### Maximum zone-centre phonon frequency without LO shift, minimum optical phonon frequency and density across crystals of space group C2/m that contain sulfur

For 10 crystals of space group C2/m that contain sulfur, the maximum zone-centre phonon frequency without LO shift, minimum optical phonon frequency and density were calculated with MACE-MPA-0+D3(BJ). The calculations were run in MACE, and the results are collected in the table below. Mean atomic masses are taken from the formula of each crystal.

| crystal | max. phonon at Γ, no LO shift (cm⁻¹) | min. optical phonon at Γ (cm⁻¹) | mean atomic mass (u) | density (g/cm³) |
|---|---|---|---|---|
| Mg3Zn2Be3S8 | 679 | -64.3 | 30 | 3.089 |
| BiS2 | 482 | 26.2 | 91 | 6.538 |
| ZrSn3S8 | 340 | 31.1 | 59 | 4.397 |
| ZrHf2TiS8 | 339 | 39.2 | 63 | 4.944 |
| HfSn2S6 | 336 | 44.5 | 68 | 5.097 |
| HfSn3S8 | 333 | 38.8 | 66 | 4.963 |
| HfSn4S10 | 332 | 45.5 | 65 | 4.875 |
| ZrHf4S10 | 331 | 40.1 | 75 | 5.753 |
| In4Se3S | 268 | 17.6 | 91 | 5.113 |
| Bi4Se3S3 | 248 | 42.8 | 117 | 7.187 |

The density ranges from 3.089 g/cm³ for Mg3Zn2Be3S8 to 7.187 g/cm³ for Bi4Se3S3. Crystals with a higher mean atomic mass tend to have a higher density as well. The tendency does not hold for HfSn4S10 and ZrHf2TiS8: HfSn4S10 has the higher mean atomic mass, 65 u against 63 u, but a lower density, 4.875 g/cm³ against 4.944 g/cm³. To obtain the density, the mean atomic mass is divided by the volume per atom. Using u for the mass and Å³ for the volume, the quotient is multiplied by 1.6605. This gives the density in g/cm³. Imaginary phonon frequencies appear in the table with a minus sign. A structure with such a mode is not stable in its present form.